**Electron affinity, band gap and ionisation energy of films that contain magnesium**

Below are 7 films that contain magnesium. The electron affinity, band gap and ionisation energy in the table come from HSE06+D3(BJ) calculations run in VASP 6.6.1. The crystal structures were relaxed with PBE beforehand, and these calculations use those geometries.

```
crystal,crystal structure,film,electron affinity (eV),band gap (eV),ionisation energy (eV)
Na2MgPb(10-10),P6_3/mmc,4.5 Å,2.4,0.48,2.895
BaMg2Sb2(10-11),P-3m1,14.9 Å,3.6,1.34,4.960
MgPbO2(100),P4/nmm,9.6 Å,3.3,2.35,5.686
Mg3ZnO4(010),C2/m,7.6 Å,2.9,2.74,5.648
MgZnO2(11-20),P3m1,6.6 Å,3.1,3.82,6.948
CaMgH4(100),P2_1/m,5.8 Å,2.5,3.89,6.405
MgO(001),rock salt,17.0 Å,1.4,4.96,6.381
```

The ionisation energy ranges from 2.895 eV for Na2MgPb(10-10) up to 6.948 eV for MgZnO2(11-20). There is a tendency for the band gap to be larger where the ionisation energy is higher. The trend breaks for MgZnO2(11-20) and MgO(001). Although MgZnO2(11-20) has the higher ionisation energy of the two (6.948 eV and 6.381 eV), its band gap is smaller, at 3.82 eV against 4.96 eV. The mean ionisation energy is 6.166 eV among the 4 crystals that contain oxygen and 4.753 eV among the others.